# Films that contain indium: computed ionisation energy, band gap and electron affinity

The table summarizes the ionisation energy, band gap and electron affinity computed for 18 films that contain indium, using the WC method as implemented in GPAW 26.7.0. All calculations were carried out on structures previously relaxed with r2SCAN.

```
crystal,crystal structure,film,ionisation energy (eV),band gap (eV),electron affinity (eV)
AlInAsP(100),Pmn2_1,6.1 Å,5.4,0.7,4.723
GaInAsN(11-20),P3m1,5.6 Å,5.2,0.5,4.701
InAlSb2(11-20),P3m1,6.7 Å,5.0,0.6,4.447
GaIn2P3(010),Imm2,6.1 Å,5.0,0.7,4.388
Ga3In2Sb5(100),Imm2,6.7 Å,4.6,0.2,4.346
In2AgAsSe2(100),I-4m2,4.3 Å,4.6,0.3,4.323
InAs(001),Pa-3,11.1 Å,4.7,0.4,4.289
Al4InSb4P(100),I-4,9.6 Å,4.8,0.5,4.257
Al2InSb3(100),I-4m2,11.1 Å,4.7,0.5,4.197
GaIn2SbAs2(010),Imm2,12.9 Å,4.6,0.5,4.069
In3AsP2(11-20),P3m1,8.4 Å,5.1,1.1,4.028
Ga2InAs2P(100),Imm2,8.1 Å,5.1,1.1,3.984
GaInP2(11-20),P3m1,10.0 Å,5.3,1.4,3.926
Ga2InP3(110),Cmc2_1,11.6 Å,5.4,1.5,3.876
AgInTe2(110),I-42d,4.5 Å,5.5,1.7,3.838
Al3InN4(010),Cm,8.0 Å,5.4,1.6,3.836
InSb(11-20),wurtzite,9.2 Å,4.7,1.1,3.614
Ga2In3As5(100),Imm2,4.2 Å,5.1,1.6,3.534
```

In most cases, the band gap is smaller where the electron affinity is larger. One counterexample is found in AlInAsP(100), whose electron affinity is larger than that of InAs(001) (4.723 eV against 4.289 eV) while its band gap is larger (0.7 eV against 0.4 eV). The trend is also broken by GaIn2P3(010) and Al4InSb4P(100), since the electron affinity of GaIn2P3(010) (4.388 eV) is larger than that of Al4InSb4P(100) (4.257 eV), while the band gap of GaIn2P3(010) (0.7 eV) is larger than that of Al4InSb4P(100) (0.5 eV). With 4.723 eV, the electron affinity of AlInAsP(100) is the largest in the set. The smallest electron affinity, 3.534 eV, is calculated for Ga2In3As5(100).